### The minimum optical phonon frequency and formation energy of crystals of space group I4/m

We calculate the minimum optical phonon frequency and formation energy of 7 crystals of space group I4/m with PBEsol in the unnamed plane-wave code, and the following table reports the results.

\begin{tabular}{lrr}
\hline
crystal & min. optical phonon at Γ (cm⁻¹) & formation energy (eV/atom) \\
\hline
Cu4W & 135.3 & 0.3688 \\
TiAu4 & 72.4 & -0.3326 \\
Y5AuTe4 & 54.6 & -1.2936 \\
TaFePb2O6 & -69.8 & -1.7888 \\
Ba4CdO5 & -152.6 & -2.2422 \\
Sr2TiPbO6 & -78.2 & -2.4871 \\
Sr2ZrHfO6 & -83.0 & -3.3932 \\
\hline
\end{tabular}

The formation energy and the minimum optical phonon frequency largely move together: where the formation energy is higher, the minimum optical phonon frequency is usually higher too. One exception concerns Ba4CdO5 and Sr2TiPbO6: Ba4CdO5 has the higher formation energy, -2.2422 eV/atom compared with -2.4871 eV/atom, but its minimum optical phonon frequency, -152.6 cm⁻¹, is lower than the -78.2 cm⁻¹ of Sr2TiPbO6. For the 4 crystals that contain oxygen, the minimum optical phonon frequency averages -95.9 cm⁻¹. The remaining crystals average 87.4 cm⁻¹.

We follow the usual convention and print imaginary phonon frequencies as negative values. Any such value tells us that the structure is unstable as it stands.